# Crystals of three elements: net spin moment per atom and density of states near the Fermi level

Here we look at 8 crystals of three elements. For each one, PBEsol calculations in CP2K 2026.2 gave the net spin moment per atom and density of states near the Fermi level shown in the table. Before these calculations, the structures had been relaxed with a different method, PBE.

| crystal | structure | net moment per atom (μB) | DOS within 0.2 eV of the Fermi level (states/eV per atom) |
|---|---|---|---|
| SrRuO3 | Imma | 0.0 | 1.1 |
| Al3Co2Cu3 | P-6m2 | 0.0 | 0.7 |
| HfVH3 | Cmcm | 0.1 | 0.5 |
| LaCrGe3 | P6_3/mmc | 0.3 | 0.4 |
| VSnH3 | Cmcm | 0.3 | 0.4 |
| CrMoN2 | R-3m | 0.7 | 0.6 |
| FeBC | P6_3mc | 0.9 | 0.4 |
| MnCuSe2 | R-3m | 1.0 | 0.3 |

In most cases a crystal with a larger net spin moment per atom than another has a lower density of states near the Fermi level. Not every pair follows this. For CrMoN2 and LaCrGe3 the net spin moment per atom is 0.7 μB and 0.3 μB, and the density of states near the Fermi level is 0.6 states/eV per atom and 0.4 states/eV per atom, so CrMoN2 has the larger net spin moment per atom but the higher density of states near the Fermi level.